## Table of surface energy, ionisation energy and mean nearest-neighbour distance for films that contain lead

Calculations with PBEsol in the unnamed code give the surface energy, ionisation energy and mean nearest-neighbour distance of the 6 films that contain lead listed below.

| crystal | crystal structure | film | surface energy (J/m²) | ionisation energy (eV) | mean nearest-neighbour distance (Å) |
|---|---|---|---|---|---|
| Na2PbO2(010) | P2_12_12_1 | 13.5 Å | 0.7 | 4.002 | 2.2213 |
| GeSnPb3C3(11-20) | P3m1 | 9.9 Å | 0.9 | 4.641 | 2.2735 |
| PbSnS2(10-10) | R-3m | 5.9 Å | 0.4 | 4.503 | 2.6323 |
| Pb2SeS(110) | P2/m | 7.4 Å | 0.4 | 5.043 | 2.7398 |
| Pb5Te2Se2S(11-20) | R3m | 6.6 Å | 0.5 | 4.578 | 2.7980 |
| Pb3Se2S(010) | Immm | 9.1 Å | 0.3 | 4.448 | 2.9252 |

In general, the mean nearest-neighbour distance is smaller where the surface energy is higher, though not in every case. The tendency does not hold for Pb5Te2Se2S(11-20) and PbSnS2(10-10). The surface energy of Pb5Te2Se2S(11-20) is higher (0.5 J/m² against 0.4 J/m²), but its mean nearest-neighbour distance is larger (2.7980 Å against 2.6323 Å). Of all entries, Pb3Se2S(010) shows the largest mean nearest-neighbour distance and Na2PbO2(010) the smallest mean nearest-neighbour distance.